### A table of crystals that contain oxygen with their minimum direct gaps

The values in the table were not taken from experiment but calculated with mBJ in VASP: they gave the minimum direct gaps of 11 crystals that contain oxygen. We took the crystal structures as previously relaxed with HSE06. The mean atomic mass needed no calculation of the kind described above, since it followed from the formula alone.

| crystal | structure | minimum direct gap (eV) | mean atomic mass (u) |
|---|---|---|---|
| SrPb3O4 | I4mm | 3.247 | 96.65 |
| KTlO | C2/m | 2.698 | 86.49 |
| Pb2Bi2O7 | Fd-3m | 2.808 | 85.85 |
| Sn2Bi2O7 | Fd-3m | 4.214 | 69.76 |
| Ge2Bi2O7 | Fd-3m | 4.133 | 61.38 |
| Ba2ScTaO6 | Fm-3m | 4.299 | 59.66 |
| Ba3HfTi2O9 | P-3m1 | 3.342 | 55.35 |
| Si2Bi2O7 | Fd-3m | 4.514 | 53.28 |
| LuScAs2O8 | I-4m2 | 5.191 | 41.48 |
| YNbO4 | I4_1/a | 4.912 | 40.97 |
| CaGe2O5 | C2/c | 4.784 | 33.17 |

- Reading down the column, we found the largest minimum direct gap for LuScAs2O8 (5.191 eV) and the smallest minimum direct gap for KTlO (2.698 eV).
- Crystals with a larger minimum direct gap mostly had a lower mean atomic mass, though the tendency was not strict.
- For Sn2Bi2O7 compared with Ba3HfTi2O9, the tendency was reversed. The minimum direct gap was 4.214 eV against 3.342 eV, while the mean atomic mass was 69.76 u against 55.35 u, so Sn2Bi2O7 had the larger minimum direct gap and still the higher mean atomic mass.
- We also recorded an exception for LuScAs2O8 against CaGe2O5. With minimum direct gap values of 5.191 eV and 4.784 eV, LuScAs2O8 was the one with the larger minimum direct gap, but its mean atomic mass (41.48 u) was higher than that of CaGe2O5 (33.17 u).
- With only one element exchanged for its heavier group partner at each step, the minimum direct gap did not move consistently: Si2Bi2O7 4.514 eV, Ge2Bi2O7 4.133 eV, Sn2Bi2O7 4.214 eV, Pb2Bi2O7 2.808 eV.

It should be kept in mind that calculations like these do not show whether all of these crystals can be made. Some exist only on paper.